Crystals of space group P-6m2: density and c-axis product of resistivity and mean free path

The table lists the density and c-axis product of resistivity and mean free path of 8 crystals of space group P-6m2, calculated with PBEsol in the unnamed plane-wave code.

| crystal | density (g/cm³) | c-axis product of resistivity and mean free path (×10⁻¹⁶ Ω m²) |
|---|---|---|
| PtIr3 | 22.297 | 4.2 |
| Mo2PN | 8.280 | 6.2 |
| Cu2PdSn | 8.905 | 8.4 |
| Mo2GeC | 9.043 | 9.9 |
| ZrMoC2 | 7.851 | 16.6 |
| TaNbP2 | 8.864 | 35.6 |
| TiMo2CN2 | 7.893 | 50.6 |
| LaAlSi | 4.823 | 68.9 |

As a rule, a higher density goes with a smaller c-axis product of resistivity and mean free path, though the pattern is not strict. One counterexample is Mo2GeC, whose density of 9.043 g/cm³ is higher than that of Mo2PN (8.280 g/cm³), although its c-axis product of resistivity and mean free path, 9.9 ×10⁻¹⁶ Ω m², is larger than the 6.2 ×10⁻¹⁶ Ω m² of Mo2PN.